The mean nearest-neighbour distance and density given here for 21 crystals of space group P3m1 came from PET-OMat-S+D3(BJ) calculations run in UPET 0.3.1. The column of mean atomic mass was derived from the chemical formula alone and was not calculated.

```
crystal      mean nearest-neighbour distance (Å)  density (g/cm³)  mean atomic mass (u)
Ga8Te2SeS5                                  2.43            4.588                    66
MgCd2Te3                                    2.80            5.127                   105
In3SbP2                                     2.59            5.125                    88
AgAuBr2                                     2.76            7.338                   116
YAlN2                                       1.99            4.244                    36
ZrAg2WS4                                    2.47            6.950                    77
Ga3InN4                                     1.97            6.295                    48
W4TeSe4S3                                   2.50            9.011                   106
GaInSe2                                     2.58            5.291                    86
Al8Te2Se3S3                                 2.45            3.394                    50
HfSnSeS3                                    2.58            5.705                    79
ZrPCl                                       2.57            3.838                    53
W4SeS7                                      2.42            8.027                    87
W2MoSe2S4                                   2.43            7.555                    83
Ga8TeSe7                                    2.48            5.104                    77
CdI2                                        3.00            5.673                   122
ZrHfVS6                                     2.49            4.734                    57
MgSnN2                                      2.05            5.042                    43
Zn3In2S6                                    2.38            4.356                    56
LaLuO3                                      2.27            8.376                    72
Cd2AsBr                                     2.65            5.075                    95
```

The mean nearest-neighbour distance was largest for CdI2 and smallest for Ga3InN4, with values of 3.00 Å and 1.97 Å. In most pairs of crystals, the one with the larger mean nearest-neighbour distance also had the higher mean atomic mass. Not every pair followed it. ZrPCl had a larger mean nearest-neighbour distance than W4SeS7 (2.57 Å against 2.42 Å), but a mean atomic mass of 53 u, which was lower than the 87 u of W4SeS7. Although Al8Te2Se3S3 and W4SeS7 were close in mean nearest-neighbour distance, at 2.45 Å and 2.42 Å, their mean atomic masses of 50 u and 87 u were clearly apart.